Computed minimum direct gaps of crystals that contain potassium

Calculated with HSE06@PBE in GPAW, the minimum direct gaps of 9 crystals that contain potassium are collected in the table below. PBEsol was used beforehand to relax the crystal structures. Mean atomic masses in the table follow from the formulas and are not results of the calculations.

| crystal | structure | minimum direct gap (eV) | mean atomic mass (u) |
|---|---|---|---|
| K2AuAs | Cmcm | 1.6 | 88 |
| K2Zr2Au2PN3 | Fmm2 | 1.0 | 73 |
| CsKHCl | P4mm | 4.3 | 52 |
| KLiSe | P4/nmm | 3.6 | 42 |
| K2HfF6 | C2/c | 9.2 | 41 |
| Rb2KNbO8 | I-42m | 5.3 | 36 |
| K2MoO4 | spinel | 6.5 | 34 |
| KAl2AgF8 | Cmmm | 5.5 | 29 |
| KNaGeF6 | F-43m | 8.4 | 28 |

The table shows a tendency for a higher mean atomic mass to go along with a smaller minimum direct gap. Compared with KAl2AgF8, K2HfF6 has the higher mean atomic mass (41 u against 29 u), yet its minimum direct gap, at 9.2 eV against 5.5 eV, is larger. Of all entries, K2HfF6 has the largest minimum direct gap, at 9.2 eV, and K2Zr2Au2PN3 the smallest, at 1.0 eV. Averaged over the 3 crystals that contain fluorine, the minimum direct gap is 7.7 eV. For the rest it is 3.7 eV.